Calculation results for crystals that contain nickel, effective hole mass, elastic constant C11 and formation energy

This table holds calculated effective hole mass, elastic constant C11 and formation energy for 9 crystals that contain nickel. The method was PBEsol, run in the unnamed plane-wave code.

| crystal | structure | hole mass (mₑ) | C11 (GPa) | formation energy (eV/atom) |
|---|---|---|---|---|
| MgNiO3 | R-3 | 4.4 | 317.8 | -1.57 |
| SrNiO3 | P6_3mc | 3.7 | 165.8 | -1.76 |
| TiNi4SiO8 | F-43m | 1.6 | 307.9 | -1.61 |
| TiNiSi | half-Heusler | 1.1 | 290.6 | -0.82 |
| TiNiGe | half-Heusler | 0.9 | 265.9 | -0.75 |
| HfNiSi | half-Heusler | 0.7 | 291.8 | -0.84 |
| ZrNiGe | half-Heusler | 0.6 | 269.4 | -0.85 |
| HfNiGe | half-Heusler | 0.5 | 272.1 | -0.79 |
| LaNiBi | half-Heusler | 0.2 | 181.0 | -0.70 |

In most pairs of crystals, the one with the higher formation energy has the smaller effective hole mass. Check TiNiSi and ZrNiGe for yourself. TiNiSi has the higher formation energy (-0.82 eV/atom, against -0.85 eV/atom for ZrNiGe), yet its effective hole mass (1.1 mₑ) is larger than that of ZrNiGe (0.6 mₑ).